Here you will find 18 crystals that contain ruthenium, each with its Young's modulus, minimum optical phonon frequency, maximum zone-centre phonon frequency without LO shift and density. None of these values are measured. They come from PET-OMat-S calculations run in UPET.

\begin{tabular}{lrrrr}
\hline
crystal & Young's modulus (GPa) & min. optical phonon at Γ (cm⁻¹) & max. phonon at Γ, no LO shift (cm⁻¹) & density (g/cm³) \\
\hline
Al3CoNiRu (P3m1) & 225.93 & 189 & 368 & 6.683 \\
CrRuO3 (R3c) & 173.94 & 159 & 541 & 6.288 \\
AlGaRu2 (Heusler) & 237.89 & 144 & 303 & 9.045 \\
RuOsB4 (Pmm2) & 428.73 & 130 & 808 & 10.116 \\
TiRu2W (P4/mmm) & 282.93 & 128 & 269 & 12.183 \\
Rh5Ru (C2/m) & 376.71 & 125 & 234 & 12.178 \\
Co3Ru (C2/m) & 241.96 & 115 & 237 & 9.916 \\
Ni3PtRu4 (P4/mmm) & 294.57 & 103 & 234 & 12.432 \\
TaNbIrRu5 (Pmm2) & 327.54 & 102 & 192 & 13.565 \\
CoNiRu2Si8 (Cm) & 149.12 & 101 & 397 & 5.427 \\
Ni3Pd2PtRu2 (Pmm2) & 219.87 & 98 & 226 & 12.223 \\
Hf3RuN2 (Cc) & 248.83 & 87 & 576 & 12.956 \\
Al7CuRu8 (I4/mmm) & 249.53 & 74 & 342 & 8.176 \\
Al7Ni2Cu3Ru2 (P4mm) & 181.53 & 60 & 396 & 6.373 \\
SrHfRu2Ge2 (Pmn2\_1) & 103.40 & 55 & 244 & 8.713 \\
Nb2RuC (P6\_3/mmc) & 239.31 & 51 & 624 & 8.780 \\
NiRu11 (P-6m2) & 407.34 & 42 & 260 & 11.931 \\
NbRuN2 (P2/m) & 243.05 & -226 & 538 & 8.873 \\
\hline
\end{tabular}

As a rule, the Young's modulus is higher where the density is higher. This is a tendency, not a strict law. Ni3Pd2PtRu2 and Al7CuRu8 are an example where the tendency fails: the density of Ni3Pd2PtRu2 is higher (12.223 g/cm³ against 8.176 g/cm³), and still its Young's modulus, 219.87 GPa, is lower than the 249.53 GPa found for Al7CuRu8. When a frequency in the phonon table is negative, read it as imaginary. This indicates that the crystal is not stable in the structure we computed.